**Table of volume per atom and band gap for crystals of space group C2/c that contain nitrogen**

For 14 crystals of space group C2/c that contain nitrogen, we calculated the volume per atom and band gap with r2SCAN in VASP, and the results are collected below. Unlike the other columns, the mean atomic mass comes straight from the formula rather than from the calculations.

```
crystal,volume per atom (Å³),band gap (eV),mean atomic mass (u)
SrTe2C2N2,24.1,2.7,56.41
SrSe2C2N2,20.9,3.7,42.51
YWN3,15.2,2.7,62.95
Y3InN4,14.2,1.6,54.70
Hf2N2O,12.4,2.5,80.20
Sc3Ga2InN6,11.0,2.0,39.43
Sc3GaN4,11.0,1.1,32.58
YAl2N3,10.9,2.1,30.82
HfNb3N4,10.9,0.0,64.15
Mg3Al2N4,10.7,3.5,20.32
TaNb3N4,10.7,0.0,64.46
TiTaNbN3,10.3,0.0,60.62
Ti3CN2,9.7,0.0,30.60
VWN2,9.4,0.0,65.70
```

Crystals with a larger band gap mostly show a larger volume per atom as well, with some exceptions. This does not hold for Mg3Al2N4 and Y3InN4. The band gap of Mg3Al2N4 is larger (3.5 eV against 1.6 eV), but its volume per atom of 10.7 Å³ is smaller than the 14.2 Å³ of Y3InN4. Averaged over the 3 entries that contain carbon, the volume per atom comes to 18.2 Å³, against 11.5 Å³ for the remaining crystals. In this set, VWN2 has the smallest volume per atom, at 9.4 Å³, and SrTe2C2N2 the largest volume per atom, at 24.1 Å³.

Whether all of these crystals can be made is not something these calculations show. Some of them have only ever been modelled.